## Films with (110) faces: mean nearest-neighbour distance and surface energy

Calculations with MEAM in LAMMPS 22 Jul 2025 were carried out for 10 films with (110) faces. The table lists the resulting mean nearest-neighbour distance and surface energy.

```
crystal        crystal structure    film  mean nearest-neighbour distance (Å)  surface energy (J/m²)
FePd(110)                 P4/mmm   9.4 Å                                2.630                  2.065
LiMg(110)              CsCl type   4.8 Å                                3.055                  0.522
MnFeCoNi(110)               P4mm   6.1 Å                                2.411                  1.792
AlPt(110)              CsCl type  17.3 Å                                2.623                  1.852
AlFe(110)              CsCl type   4.1 Å                                2.571                  1.548
NiPt(110)                 P4/mmm  15.4 Å                                2.603                  2.179
Mn2CoNi(110)              P4/mmm   4.0 Å                                2.420                  1.285
Mo(110)                      bcc   8.9 Å                                2.725                  2.844
AlN(110)               rock salt   8.6 Å                                1.986                  2.696
Al5CoNi4(110)             P4/mmm   4.0 Å                                2.435                  1.499
```

The mean nearest-neighbour distance and the surface energy appeared unrelated for this set.